For this part of the report, 17 crystals of space group P3m1 were calculated with RPBE in SIESTA 5.4.2, and their mean nearest-neighbour distance, density and minimum optical phonon frequency are given in the table.

```
crystal    mean nearest-neighbour distance (Å)  density (g/cm³)  min. optical phonon at Γ (cm⁻¹)
AlBP2                                    2.113            2.504                           134.95
Al3SbAs2                                 2.543            3.679                            56.66
GaIn2As2P                                2.572            4.751                            42.15
MgSnN2                                   2.097            4.685                           124.94
MgZnO2                                   2.024            3.952                           133.94
Ga3SbAs2                                 2.567            4.870                            49.33
AlBN2                                    1.657            3.241                           306.84
TiWC                                     2.134           10.511                           175.66
MgGeN2                                   1.923            4.016                           157.19
CdHgSeS                                  2.655            5.852                            28.31
Al2PN                                    2.051            2.640                           146.03
In2SbP                                   2.701            4.854                            40.09
AlGaInP3                                 2.432            3.602                            61.67
CdGeN2                                   1.980            5.989                            75.13
B2PN                                     1.708            3.070                           277.20
CdPbTeSe                                 2.869            5.312                            22.03
In2SbAs                                  2.784            5.140                            29.62
```

I found that a higher minimum optical phonon frequency usually went together with a smaller mean nearest-neighbour distance. TiWC and CdGeN2 went against this. With 175.66 cm⁻¹, TiWC had a higher minimum optical phonon frequency than CdGeN2, which had 75.13 cm⁻¹. Even so, the mean nearest-neighbour distance of TiWC, 2.134 Å, was larger than that of CdGeN2, 1.980 Å. The volumes from RPBE were likely slightly too large, which would make the densities slightly too low. It should be kept in mind that calculations of this kind cannot tell whether every one of these crystals can be made. Some have only been proposed on paper.